### Density, minimum direct gap and mean nearest-neighbour distance for crystals that contain bromine

Calculated values of density, minimum direct gap and mean nearest-neighbour distance follow for 12 crystals that contain bromine. Method: PBEsol. Program: VASP. Mean atomic mass is taken from the formula rather than calculated.

```
crystal        structure  density (g/cm³)  mean atomic mass (u)  minimum direct gap (eV)  mean nearest-neighbour distance (Å)
Ba10As5Br4Cl        R-3m              4.7                 105.1                     1.02                                 3.28
K6BrCl5             Cmmm              2.5                  41.0                     4.36                                 3.25
Li6Br3N            P-3m1              3.1                  29.5                     2.02                                 2.33
Ca10As5Br4Cl        R-3m              3.5                  56.5                     1.48                                 2.94
Cs3I2Br           P4/mmm              4.7                 122.1                     3.85                                 3.81
NaBrF6               R-3              3.3                  27.1                     3.64                                 1.99
Sr2CuBrO2           R-3m              4.4                  58.4                     2.54                                 2.24
Cu5Br2Cl3           Immm              5.8                  58.4                     0.40                                 2.51
Na3BrCl2          I4/mmm              2.6                  36.6                     4.56                                 2.79
NaAgIBr              R3m              5.2                  84.4                     1.90                                 2.92
Ca4GeBr4           P-43m              3.0                  61.4                     0.37                                 2.91
Cs2BaSnBr2Cl4     I4/mmm              3.5                  82.3                     3.10                                 3.07
```

The smallest mean nearest-neighbour distance is that of NaBrF6, 1.99 Å. The largest is that of Cs3I2Br, 3.81 Å. Crystals with a larger mean nearest-neighbour distance mostly have a higher mean atomic mass as well. K6BrCl5 and Ca4GeBr4 are an exception. The mean nearest-neighbour distance of K6BrCl5, 3.25 Å, exceeds that of Ca4GeBr4, 2.91 Å, yet the mean atomic mass of K6BrCl5 is lower: 41.0 u against 61.4 u. Likewise for Na3BrCl2 and Sr2CuBrO2. The mean nearest-neighbour distance of Na3BrCl2 is larger (2.79 Å against 2.24 Å), but its mean atomic mass is lower (36.6 u against 58.4 u). Ba10As5Br4Cl and K6BrCl5 have nearly the same mean nearest-neighbour distance (3.28 Å and 3.25 Å) but clearly different mean atomic mass: 105.1 u against 41.0 u.